# A table of Young's modulus, elastic constant C12 and elastic constant C44 for crystals that contain nitrogen

Here we look at 9 crystals that contain nitrogen. For each one, the Young's modulus, elastic constant C12 and elastic constant C44 were calculated with RPBE, using VASP 6.6.1.

```
crystal  structure  Young's modulus (GPa)  C12 (GPa)  C44 (GPa)
AlN      rock salt                 482.50        163      298.9
WN2          P-6m2                 553.37        181      222.4
Ti4C3N       Pm-3m                 446.36        120      182.4
ScN      rock salt                 346.84        102      160.4
Nb4C3N       Pm-3m                 446.46        127      146.4
ZrN      rock salt                 355.92        107      114.0
HfN      rock salt                 374.82        109      113.0
CrN      rock salt                 292.51        122      108.6
MgSiSbN       P3m1                  75.52         32       15.2
```

- The highest elastic constant C12 in this table is that of WN2, 181 GPa, while the lowest is that of MgSiSbN, 32 GPa.
- The Young's modulus and the elastic constant C12 tend to rise together in this table, although not without exception.
- Compared with CrN, ZrN has the higher Young's modulus (355.92 GPa against 292.51 GPa), yet its elastic constant C12 of 107 GPa is lower than the 122 GPa of CrN.